### Properties of crystals of three elements: minimum optical phonon frequency, mean nearest-neighbour distance, elastic constant C13 and elastic constant C11

The following entries cover 13 crystals of three elements. Their minimum optical phonon frequency, mean nearest-neighbour distance, elastic constant C13 and elastic constant C11 are calculated values, obtained with MACE-MPA-0 in MACE 0.3.16.

| crystal | structure | min. optical phonon at Γ (cm⁻¹) | mean nearest-neighbour distance (Å) | C13 (GPa) | C11 (GPa) |
|---|---|---|---|---|---|
| Zr2SiN3 | P-3m1 | 124.98 | 2.14 | 195.8 | 322.52 |
| Nb2BAs | P6_3/mmc | 102.56 | 2.39 | 171.1 | 315.30 |
| Ta3Al5W2 | P4/mmm | 40.01 | 2.78 | 148.7 | 364.51 |
| HgSiN2 | P3m1 | 57.58 | 1.88 | 127.5 | 194.86 |
| Ti2SiGe | P4/mmm | 104.88 | 2.72 | 126.2 | 199.14 |
| Nb2AgRu | P4/mmm | 67.30 | 2.79 | 108.5 | 235.23 |
| GaCd2Ni3 | P4/mmm | 79.21 | 2.60 | 104.3 | 140.09 |
| Zn5Cd2O7 | R3m | 28.64 | 2.02 | 79.3 | 162.88 |
| V2InN | P6_3/mmc | 40.66 | 2.22 | 73.3 | 180.01 |
| Al3Ni2Cu3 | P-6m2 | 29.79 | 2.40 | 60.0 | 211.07 |
| Bi2SeO2 | I4/mmm | 26.74 | 2.53 | 54.0 | 149.19 |
| Zn3GeO4 | P3m1 | 27.47 | 2.01 | 53.0 | 141.44 |
| Mn6AuIr | P-6m2 | 68.18 | 2.57 | -30.0 | 172.46 |

Of the crystals listed, Ta3Al5W2 has the highest elastic constant C11, at 364.51 GPa, and GaCd2Ni3 the lowest, at 140.09 GPa. On the whole, the elastic constant C13 is higher where the elastic constant C11 is higher. Compared with GaCd2Ni3, Mn6AuIr has the higher elastic constant C11 (172.46 GPa against 140.09 GPa) and yet the lower elastic constant C13 (-30.0 GPa against 104.3 GPa).